Computed values of maximum shift of a host atom and outward shift of the neighbours for point defects in crystals that contain titanium

Values of maximum shift of a host atom and outward shift of the neighbours are given for 9 point defects in crystals that contain titanium. All were obtained from SevenNet-0 calculations performed with SevenNet 0.13.0.

```
crystal     crystal structure                                                       defect  max. shift of a host atom (Å)  mean outward shift of neighbours (Å)
ZrTiC2                   R-3m                                 Zr vacancy, cell of 27 atoms                          0.086                                 0.081
TiWC2                    R-3m                                  W vacancy, cell of 27 atoms                          0.100                                 0.039
TiNbH4                   R-3m                          Nb-on-Ti antisite, cell of 24 atoms                          0.117                                 0.070
BaTi2As2O              P4/mmm                          As-on-Ti antisite, cell of 24 atoms                          0.192                                 0.192
BaSrTi2O6                P4mm                   Ti vacancy (5-fold site), cell of 29 atoms                          0.254                                 0.137
Hf3TiO8                 I-42m                    O vacancy (4-fold site), cell of 23 atoms                          0.308                                -0.022
Ba2SrTi3O9               P4mm                    O vacancy (site 4 of 6), cell of 29 atoms                          0.369                                 0.369
HfTi2VO8                   Pm                   Ti vacancy (site 1 of 2), cell of 23 atoms                          0.499                                 0.222
HfTiTe4                     –  Te vacancy (next to 2 Hf and 1 Ti), sheet, cell of 35 atoms                          0.500                                 0.475
```

The table shows a tendency for the maximum shift of a host atom to rise with the outward shift of the neighbours. The Zr vacancy in ZrTiC2 and the O vacancy in Hf3TiO8 are one exception. The Zr vacancy in ZrTiC2 has the larger outward shift of the neighbours of the two, 0.081 Å compared with -0.022 Å, while its maximum shift of a host atom, 0.086 Å, is smaller than that of the O vacancy in Hf3TiO8, 0.308 Å. The outward shift of the neighbours ranges from -0.022 Å for the O vacancy in Hf3TiO8 to 0.475 Å for the Te vacancy in HfTiTe4.